Computed volume per atom, minimum optical phonon frequency and effective electron mass for crystals of space group Fm-3m

For 12 crystals of space group Fm-3m, the volume per atom, minimum optical phonon frequency and effective electron mass given below were calculated at the r2SCAN level using the unnamed code.

| crystal | volume per atom (Å³) | min. optical phonon at Γ (cm⁻¹) | electron mass (mₑ) |
|---|---|---|---|
| Ca2TaAlO6 | 11.274 | -196.63 | 0.788 |
| Ba2TaBiO6 | 15.933 | -127.15 | 0.772 |
| Cs2SnF6 | 21.399 | 53.57 | 0.687 |
| Sr6TiO8 | 16.789 | 72.66 | 0.591 |
| Tl2SiF6 | 16.711 | 46.45 | 0.544 |
| BaSrZr2O6 | 14.577 | -138.10 | 0.515 |
| Sr2ZrHfO6 | 14.117 | -174.09 | 0.506 |
| Sr6HfO8 | 17.338 | 70.37 | 0.498 |
| ScPb2BiO6 | 14.149 | -176.87 | 0.433 |
| K2TaNbO6 | 12.735 | -138.97 | 0.424 |
| Cs2InAgCl6 | 29.081 | 44.76 | 0.298 |
| Cs2AlCuBr6 | 29.372 | -38.71 | 0.223 |

Among the crystals listed, Sr6TiO8 has the highest minimum optical phonon frequency (72.66 cm⁻¹) and Ca2TaAlO6 the lowest (-196.63 cm⁻¹). In general, the minimum optical phonon frequency is higher where the volume per atom is larger, although the trend is not strict. The tendency does not hold for Cs2AlCuBr6 compared with Sr6TiO8. Although the volume per atom of Cs2AlCuBr6 is larger, 29.372 Å³ as opposed to 16.789 Å³, its minimum optical phonon frequency of -38.71 cm⁻¹ is lower than the 72.66 cm⁻¹ of Sr6TiO8. The 8 crystals that contain oxygen have a mean minimum optical phonon frequency of -101.10 cm⁻¹, compared with 26.52 cm⁻¹ for the rest. Negative entries in the phonon frequency table represent imaginary frequencies, and a structure that shows them is not stable in the form given.